The following table collects calculated elastic constant C44 and density for 9 crystals of three elements. We obtain them with PBEsol in GPAW.

| crystal | C44 (GPa) | density (g/cm³) |
|---|---|---|
| CdHg3Te4 (P-43m) | 20.2 | 7.396 |
| NbCoPb (half-Heusler) | 53.3 | 11.176 |
| ZrNiSn (half-Heusler) | 72.9 | 8.003 |
| LiGaGe (half-Heusler) | 45.4 | 4.651 |
| CsScCl3 (cubic perovskite) | 17.1 | 3.648 |
| Al2SbAs (R3m) | 29.2 | 4.006 |
| ZnFe3C (Pm-3m) | 91.0 | 7.779 |
| Rb4SnS4 (P-43m) | 6.5 | 3.293 |
| LaCeO3 (P3m1) | 64.8 | 7.025 |

In most cases, a crystal with a higher elastic constant C44 also shows a higher density. The tendency does not hold for LiGaGe and CdHg3Te4. Although LiGaGe has a higher elastic constant C44 (45.4 GPa against 20.2 GPa), its density is lower than that of CdHg3Te4 (4.651 g/cm³ against 7.396 g/cm³). The comparison of ZnFe3C with NbCoPb shows the same kind of departure. With 91.0 GPa against 53.3 GPa, ZnFe3C has the higher elastic constant C44, but its density of 7.779 g/cm³ is lower than that of NbCoPb, which is 11.176 g/cm³.